Table of transverse speed of sound, onset of strong absorption, bulk modulus and Poisson's ratio across crystals that contain tin

Using PBEsol in VASP, we computed the transverse speed of sound, onset of strong absorption, bulk modulus and Poisson's ratio of 9 crystals that contain tin. The table summarizes what came out.

```
crystal                    transverse speed of sound (km/s)  onset of absorption above 10 per μm (eV)  bulk modulus (GPa)  Poisson's ratio
Mg4ZnSnO6 (P-3m1)                                     3.735                                     1.076                 150             0.30
Mg2SiSnAs4 (I-4)                                      2.442                                     1.801                  56             0.31
ZnSnP2 (I-42d)                                        2.980                                     1.814                  73             0.26
TiSnO3 (P4mm)                                         2.640                                     2.383                  77             0.29
Ti2SnPbO6 (I4mm)                                      2.459                                     2.524                  73             0.27
SnPbO3 (cubic perovskite)                             3.068                                     3.415                 163             0.27
Ba2SnO4 (I4/mmm)                                      2.856                                     4.018                 110             0.29
Sr2ZrSnO6 (P4/mmm)                                    4.006                                     4.471                 162             0.26
BaSnO3 (cubic perovskite)                             3.659                                     4.754                 151             0.24
```

- In most rows, a higher onset of strong absorption is paired with a lower Poisson's ratio. Treat this as a tendency, not a rule.
- When Ba2SnO4 and ZnSnP2 are compared, the tendency is reversed: Ba2SnO4 has the higher onset of strong absorption, 4.018 eV against 1.814 eV, yet its Poisson's ratio is higher, 0.29 against 0.26.
- The onset of strong absorption spans a range from 1.076 eV for Mg4ZnSnO6 up to 4.754 eV for BaSnO3.